Calculated with HSE06@PBE in GPAW, the band gaps of 7 crystals of space group P321 are set out below. Each structure had first been relaxed with PBEsol. The column of mean atomic mass follows directly from each formula rather than from the calculations.

```
crystal         mean atomic mass (u)  band gap (eV)
Ba3TaGa3Si2O14                  47.1           5.77
Ba3NbGa3Si2O14                  43.2           5.55
SiGeO4                          27.5           5.52
CaH12Br2O6                      14.7           5.48
Na2SeO3                         28.8           5.36
Na2TeO3                         36.9           4.22
Cs3Sb2Cl9                       68.7           2.88
```

- At 5.77 eV, the band gap of Ba3TaGa3Si2O14 is the largest in the table. The band gap of Cs3Sb2Cl9, at 2.88 eV, is the smallest.
- Judged from this table, band gap and mean atomic mass are not related in any obvious manner.
- Although their band gaps are almost equal, at 5.55 eV and 5.48 eV, Ba3NbGa3Si2O14 and CaH12Br2O6 differ clearly in mean atomic mass: 43.2 u against 14.7 u.
- Averaged over the 3 crystals that contain silicon, the band gap is 5.61 eV. For the others the mean is 4.49 eV.